Sheets that contain sulfur: interlayer binding energy, mean nearest-neighbour distance and layer spacing

The table below lists the interlayer binding energy, mean nearest-neighbour distance and layer spacing of 10 sheets that contain sulfur, calculated with PET-MAD-S 1.6+D3(BJ) in UPET.

```
crystal                          form  binding energy of the two layers (J/m²)  mean nearest-neighbour distance (Å)  layer spacing (Å)
SnSeS         turned 180°, Se over Sn                                    0.284                                 2.63             6.0784
MoS2     turned 180°, S over a hollow                                    0.441                                 2.40             6.1485
ZrS2            turned 180°, S over S                                    0.235                                 2.57             6.3254
GaInSeS        turned 180°, S over Se                                    0.161                                 2.49             8.7384
PtS2            turned 180°, S over S                                    0.224                                 2.39             6.0634
BiSbS3          turned 180°, S over S                                    0.169                                 2.73            10.1011
In2SeS         turned 180°, Se over S                                    0.150                                 2.58             9.0668
WS2             turned 180°, S over W                                    0.459                                 2.41             6.1673
As2Te2S          parallel, Te over Te                                    0.220                                 2.76            10.4933
Bi2S3          turned 180°, S over Bi                                    0.322                                 2.77             9.3176
```

There is a general tendency for the layer spacing to be larger in crystals whose mean nearest-neighbour distance is larger, with some departures. One departure from the trend: SnSeS has a larger mean nearest-neighbour distance than GaInSeS (2.63 Å versus 2.49 Å), while its layer spacing is smaller (6.0784 Å versus 8.7384 Å). PtS2 shows the smallest mean nearest-neighbour distance (2.39 Å), and Bi2S3 the largest (2.77 Å).